For 8 sheets that contain indium, the band gap, energy above the bulk and layer spacing were calculated with r2SCAN+rVV10. The calculations were run in the unnamed plane-wave code, and the results are collected in the table.

```
crystal	form	band gap (eV)	energy above the bulk (J/m²)	layer spacing (Å)
ScInTe3	2 layers	0.82	0.27	10.92
InTe	3 layers	1.08	0.23	8.95
In6Se5S	2 layers	1.53	0.26	8.38
In2SeS	2 layers	1.66	0.24	8.34
GaIn3Se3S	2 layers	1.58	0.25	8.27
In2Se3	2 layers	1.24	0.15	7.09
ScNb2InSe4S4	2 layers	0.00	0.33	5.99
GaInSe2	2 layers	1.65	0.37	5.03
```

In this table, band gap and layer spacing do not appear to be related in any clear way. For In2SeS, a band gap of 1.66 eV is calculated, which is the largest in the table. The smallest band gap is that of ScNb2InSe4S4, 0.00 eV. In2SeS and GaInSe2 have nearly the same band gap (1.66 eV and 1.65 eV) but clearly different layer spacing values (8.34 Å and 5.03 Å).